Table of static permittivity, formation energy and mean nearest-neighbour distance for a set of crystals that contain silver

Here are 12 crystals that contain silver with their static permittivity, formation energy and mean nearest-neighbour distance. Every value was computed with r2SCAN, and the runs were done in the unnamed plane-wave code.

| crystal | structure | static relative permittivity | formation energy (eV/atom) | mean nearest-neighbour distance (Å) |
|---|---|---|---|---|
| GaCd2AgS4 | I-42m | 9.1 | -0.74 | 2.39 |
| GaAg2BSe3S | P1 | 10.5 | -0.38 | 2.19 |
| GaAgSiSe4 | I-4 | 9.2 | -0.53 | 2.36 |
| AgBr | zinc blende | 6.4 | -0.52 | 2.70 |
| Ag4Br3Cl | Pm-3m | 13.6 | -0.57 | 2.87 |
| Ba2Ag2O3 | C2/m | 10.0 | -1.66 | 2.16 |
| BeAg2SnS4 | I-4 | 9.5 | -0.57 | 2.27 |
| Ga2InAg3S6 | C2/m | 11.8 | -0.51 | 2.39 |
| Al2Ag2SeS3 | C2 | 7.9 | -0.88 | 2.35 |
| AlAgSiTe3Se | P1 | 9.9 | -0.37 | 2.48 |
| CaMgAlAgS4 | I-4 | 7.1 | -1.42 | 2.38 |
| Al2GaAg3O6 | C2/m | 10.2 | -1.93 | 1.97 |

The formation energy does not follow the static permittivity in any obvious way here. Ag4Br3Cl stands out with the highest static permittivity in the table (13.6), and AgBr has the lowest static permittivity (6.4). Close in static permittivity (10.0 and 9.9), Ba2Ag2O3 and AlAgSiTe3Se still end up well apart in formation energy (-1.66 eV/atom and -0.37 eV/atom).